## Values of maximum atomic spin moments for a set of crystals that contain platinum

Here are 13 crystals that contain platinum with their maximum atomic spin moments, calculated with PBE using SIESTA. Only the mean atomic mass is not a result of the calculations, since it follows from the formula.

| crystal | structure | max. spin moment of an atom (μB) | mean atomic mass (u) |
|---|---|---|---|
| Fe8Co7Pt | P4/mmm | 2.918 | 66 |
| Co9Ni2Pt | P4/mmm | 1.734 | 70 |
| MnCo9PtRu | P3m1 | 3.087 | 73 |
| Fe2Co2Ni3Pt | P4mm | 2.893 | 75 |
| Fe5Co4Ni3Pt2 | P4mm | 2.827 | 77 |
| Co2NiCu4Pt | P4mm | 1.741 | 78 |
| MnFeNiPt | P2/m | 3.296 | 91 |
| CoPtSeS | P-6m2 | 1.083 | 91 |
| CoNiCuPt | P4mm | 1.766 | 94 |
| FeNi4Pt2 | R-3m | 2.914 | 97 |
| Co2PdPt | P4mm | 1.922 | 105 |
| Fe3Ni2AgPt6 | C2/m | 3.235 | 130 |
| NiAu2Pt | P2/m | 0.520 | 162 |

In terms of maximum atomic spin moment, the range runs from 0.520 μB for NiAu2Pt up to 3.296 μB for MnFeNiPt. The mean atomic mass and the maximum atomic spin moment don't seem to be related in any clear way here. A mean maximum atomic spin moment of 3.014 μB holds for the 6 crystals that contain iron, compared with 1.693 μB for the others. Calculations of this kind don't show whether all of these crystals can actually be made, and some of them exist only on paper.